The following table gives minimum optical phonon frequency, formation energy and maximum zone-centre phonon frequency without LO shift for 10 crystals of space group P2_13. Each value is a calculated one. The method is PET-MAD-S 1.6, and the program is UPET 0.3.1.

```
crystal,min. optical phonon at Γ (cm⁻¹),formation energy (eV/atom),"max. phonon at Γ, no LO shift (cm⁻¹)"
RuSi,138,-0.657,403
IrSi,114,-0.624,332
OsSi,107,-0.364,466
OsGe,103,0.110,326
RuGe,102,-0.265,289
PtSbAs,80,-0.538,240
OsPb,55,1.131,171
BaPtSn,43,-0.962,203
BaPtPb,29,-0.763,148
CaPt,-26,-0.750,228
```

In most cases, a higher maximum zone-centre phonon frequency without LO shift comes with a higher minimum optical phonon frequency. CaPt and OsPb break the pattern. The maximum zone-centre phonon frequency without LO shift is 228 cm⁻¹ for CaPt and 171 cm⁻¹ for OsPb. The minimum optical phonon frequency is −26 cm⁻¹ for CaPt and 55 cm⁻¹ for OsPb, so that of CaPt is lower.

Imaginary phonon frequencies appear in the table with a minus sign. Their presence means this form of the structure is not stable.